### Work function and density of states near the Fermi level of films that contain niobium

Using Quantum ESPRESSO, the work function and density of states near the Fermi level were calculated at the PBE level for 14 films that contain niobium, and the values are summarised in the following table.

| crystal | crystal structure | film | work function (eV) | DOS within 0.2 eV of the Fermi level (states/eV per atom) |
|---|---|---|---|---|
| NbVN2(11-20) | P3m1 | 9.3 Å | 3.8 | 0.75 |
| TiNb(100) | Cmmm | 6.5 Å | 3.5 | 1.45 |
| NbNi3(100) | Pmmn | 4.3 Å | 4.8 | 0.86 |
| Nb4PC2S(11-20) | P-6m2 | 6.6 Å | 4.1 | 0.71 |
| NbN(10-10) | – | 8 Å, Nb at the surface | 3.6 | 0.47 |
| Nb4AlTe8(001) | F-43m | 5.6 Å | 4.8 | 0.97 |
| Hf3TiNb2N6(100) | C2/m | 6.7 Å | 2.5 | 0.42 |
| Nb3ZnNi(110) | I4mm | 7.0 Å | 4.5 | 1.04 |
| Zr2Ti2NbN5(100) | C2/m | 18.2 Å | 4.1 | 0.41 |
| Nb3Ga2(100) | P4/mbm | 6.9 Å | 4.2 | 0.91 |
| Hf2NbN3(10-10) | P-3m1 | 5.5 Å | 4.1 | 0.68 |
| ZrNbZn2(010) | Amm2 | 6.3 Å | 3.6 | 1.09 |
| NbW(010) | Cmmm | 4.6 Å | 4.5 | 1.27 |
| NbVC2(10-10) | R-3m | 4.4 Å | 4.4 | 0.53 |

Separating the table into the 3 crystals that contain titanium and the others gives mean work functions of 3.4 eV and 4.2 eV respectively. We find no evident correlation between the work function and the density of states near the Fermi level across these crystals.